For 15 crystals that contain cadmium, the table gives the Young's modulus and Poisson's ratio as calculated with PET-OMat-S+D3(BJ) in UPET.

| crystal | structure | Young's modulus (GPa) | Poisson's ratio |
|---|---|---|---|
| Ga2CdSiAs4 | I-42m | 86.2 | 0.279 |
| Ga2CdGeAs4 | I-42m | 77.2 | 0.288 |
| Ga2CdSnAs4 | I-42m | 66.0 | 0.315 |
| Ga2CdPbAs4 | I-42m | 63.7 | 0.306 |
| CdAsP | I2_12_12_1 | 58.0 | 0.269 |
| ZnCdSe2 | P3m1 | 50.0 | 0.347 |
| Zn3Cd3Te4S2 | Pm | 46.5 | 0.338 |
| Cd4SnS6 | Cc | 46.4 | 0.291 |
| MgCd5SeS5 | Cm | 43.7 | 0.372 |
| ZnCdTe2 | P3m1 | 40.6 | 0.343 |
| MgCdSe2 | R3m | 39.9 | 0.366 |
| Cd4TeSeS2 | I-4 | 38.2 | 0.376 |
| ZnCdHgTe3 | P3m1 | 38.0 | 0.346 |
| Cd6Te2SeS3 | P31m | 32.9 | 0.388 |
| CdHg3Te3Se | Cm | 31.0 | 0.368 |

Crystals with a higher Poisson's ratio mostly have a lower Young's modulus. The tendency does not hold for MgCd5SeS5 and ZnCdHgTe3. With 0.372 against 0.346, MgCd5SeS5 has the higher Poisson's ratio, yet its Young's modulus (43.7 GPa) is higher than that of ZnCdHgTe3 (38.0 GPa).

The Poisson's ratio of Ga2CdGeAs4 (0.288) is close to that of Cd4SnS6 (0.291), while their Young's moduli differ clearly: 77.2 GPa against 46.4 GPa. The table places Cd6Te2SeS3 at one end of the Poisson's ratio range, with 0.388, and CdAsP at the other, with 0.269. The steps down the group in Ga2CdSiAs4 0.279, Ga2CdGeAs4 0.288, Ga2CdSnAs4 0.315, Ga2CdPbAs4 0.306 do not move the Poisson's ratio in one direction throughout.

Keep in mind that the calculations do not tell us which of these crystals can be made. Some of them exist only on paper.